Overview of gap between filled and empty levels and maximum atomic spin moment in point defects in crystals that contain silver

Each row below is one of 18 point defects in crystals that contain silver, with its gap between filled and empty levels and maximum atomic spin moment as calculated by the unnamed code using HSE06. We started from structures that had been relaxed with r2SCAN.

```
crystal      crystal structure                                      defect  gap between filled and empty levels (eV)  max. spin moment of an atom (μB)
CdCuAgSiTe4                I-4                  Bi-doped, cell of 40 atoms                                     0.456                               0.1
AlCd2AgTe4                Amm2                                      25% Fe                                     1.104                               3.5
GaAgO2                  Pna2_1                  Cd-doped, cell of 32 atoms                                     0.000                               0.2
In5AgSe4S4               P-42m                   N-doped, cell of 28 atoms                                     1.062                               0.7
Ga2Ag2Te3S                  C2                  As-doped, cell of 32 atoms                                     0.491                               0.3
Ag2ReTcO8                  I-4  Ag vacancy (site 1 of 2), cell of 23 atoms                                     0.119                               0.3
InAgGeSe4                  I-4                In vacancy, cell of 34 atoms                                     1.028                               0.3
InCd2AgS4                I-42m                  Ti-doped, cell of 40 atoms                                     1.294                               0.8
Ga2Ag2TeS3                  C2                   P-doped, cell of 32 atoms                                     0.000                               0.3
CdAg2SiS4               Pmn2_1                  Ga-doped, cell of 32 atoms                                     0.409                               0.3
Cu2AgAsS4                I-42m          S-on-As antisite, cell of 40 atoms                                     0.555                               0.1
MgAg2GeTe4               I-42m         Mg-on-Ge antisite, cell of 32 atoms                                     0.000                               0.1
ZnAg2I4                 Pmn2_1                  Fe-doped, cell of 28 atoms                                     3.066                               3.6
Ag2O3                     Fdd2                  Pd-doped, cell of 30 atoms                                     1.507                               0.6
Cu2AgPS4                 I-42m                  Mn-doped, cell of 32 atoms                                     0.524                               3.9
Mg2AlAgTe4               I-42m                  Ti-doped, cell of 40 atoms                                     2.260                               1.0
InAg2BiS4               Pmn2_1                  Sn-doped, cell of 32 atoms                                     0.233                               0.1
CsAgC2                P4_2/mmc                  As-doped, cell of 32 atoms                                     0.857                               0.3
```

On the whole, maximum atomic spin moment and gap between filled and empty levels rise together here: a larger maximum atomic spin moment usually comes with a larger gap between filled and empty levels. One exception is the Ag vacancy in Ag2ReTcO8. Its maximum atomic spin moment is larger than that of the S-on-As antisite in Cu2AgAsS4 (0.3 μB against 0.1 μB), yet its gap between filled and empty levels is smaller (0.119 eV against 0.555 eV).